## Calculated density and volume per atom of crystals that contain rhodium

The table lists the density and volume per atom of 14 crystals that contain rhodium, calculated with LDA in VASP. Unlike the other columns, the mean atomic mass needs no calculation and follows from the formula.

```
crystal    structure  mean atomic mass (u)  density (g/cm³)  volume per atom (Å³)
RhSi            Pnma                 65.50              8.2                 13.29
RhTe       NiAs type                115.25             10.0                 19.11
MnRh       CsCl type                 78.92             10.2                 12.88
YRh5          P6/mmm                100.58             10.4                 16.04
NbRh          P4/mmm                 97.91             10.8                 15.05
TiRh3     Cu3Au type                 89.15             11.0                 13.44
RhMo         WC type                 99.43             11.7                 14.10
RhTc         WC type                 99.95             12.4                 13.42
YbRh2    cubic Laves                126.29             12.7                 16.51
RhPb          P6/mmm                155.06             12.8                 20.11
RhBi       NiAs type                155.94             12.8                 20.20
HfRh3     Cu3Au type                121.81             14.0                 14.42
PtRh       rock salt                149.00             15.3                 16.22
RhIr3     Cu3Au type                169.89             20.5                 13.77
```

The volume per atom mostly follows the mean atomic mass. A crystal whose mean atomic mass is higher usually also has a larger volume per atom. The tendency does not hold for RhIr3 and RhTe. With a mean atomic mass of 169.89 u against 115.25 u, RhIr3 still has a volume per atom of 13.77 Å³, which is smaller than the 19.11 Å³ of RhTe. RhBi has the largest volume per atom, at 20.20 Å³. MnRh has the smallest, at 12.88 Å³.